Each row gives the transverse speed of sound, lattice parameter a and phonon-limited resistivity at 300 K of one of 17 crystals of space group P3m1 that contain carbon, as calculated with PBEsol in the unnamed code.

| crystal | transverse speed of sound (km/s) | a (Å) | resistivity from phonons at 300 K (μΩ cm) |
|---|---|---|---|
| TaMo2SiC4 | 2.76 | 3.38 | 43.52 |
| Ta2VMoC2 | 3.37 | 3.04 | 20.55 |
| TaVC | 3.39 | 3.00 | 25.28 |
| Ta2V2CN | 3.41 | 2.99 | 22.10 |
| ZrTa3Al2C2 | 3.51 | 3.11 | 21.62 |
| WMoGeC | 3.70 | 2.99 | 21.28 |
| ZrHfCN | 3.90 | 3.19 | 26.42 |
| TiTaCN | 3.97 | 3.00 | 22.58 |
| Hf2TiCN2 | 4.04 | 3.16 | 16.98 |
| Ta3VCN3 | 4.13 | 2.91 | 26.51 |
| Ta2NbCN2 | 4.14 | 2.96 | 18.90 |
| ZrNb3Al2C2 | 4.29 | 3.13 | 28.51 |
| Zr2TaC2N | 4.41 | 3.23 | 30.24 |
| V3Al2WC2 | 4.42 | 2.91 | 17.17 |
| TiNb4CN4 | 4.94 | 2.94 | 32.86 |
| NbMo2CN2 | 4.96 | 2.90 | 26.62 |
| Nb3VCN3 | 5.05 | 2.91 | 25.22 |

Of all entries, TaMo2SiC4 has the highest phonon-limited resistivity at 300 K, at 43.52 μΩ cm, and Hf2TiCN2 the lowest, at 16.98 μΩ cm. Lattice parameter a does not follow phonon-limited resistivity at 300 K in any clear way across these crystals.